### The Drude plasma energy and elastic constant C12 of elemental crystals

For 10 elemental crystals, we calculated the Drude plasma energy and elastic constant C12 with PBE, using SIESTA. The results are collected in the table that follows.

| crystal | structure | Drude plasma energy (eV) | C12 (GPa) |
|---|---|---|---|
| Sn | I4/mmm | 10.68 | 44 |
| Ru | hcp | 8.59 | 190 |
| Li | bcc | 6.80 | 14 |
| Li | fcc | 6.71 | 13 |
| Zr | fcc | 6.59 | 83 |
| Li | hcp | 6.56 | 14 |
| Na | bcc | 6.18 | 8 |
| Na | hcp | 6.16 | 6 |
| Ti | fcc | 5.73 | 99 |
| Y | fcc | 4.19 | 32 |

In this table, the elastic constant C12 and the Drude plasma energy show no clear relation to each other. No crystal here exceeds Ru in elastic constant C12, which reaches 190 GPa, and none falls below Na (hcp), at 6 GPa. If we separate the 3 crystals that contain lithium from the rest, the mean elastic constant C12 comes to 14 GPa for that group and 66 GPa for the others.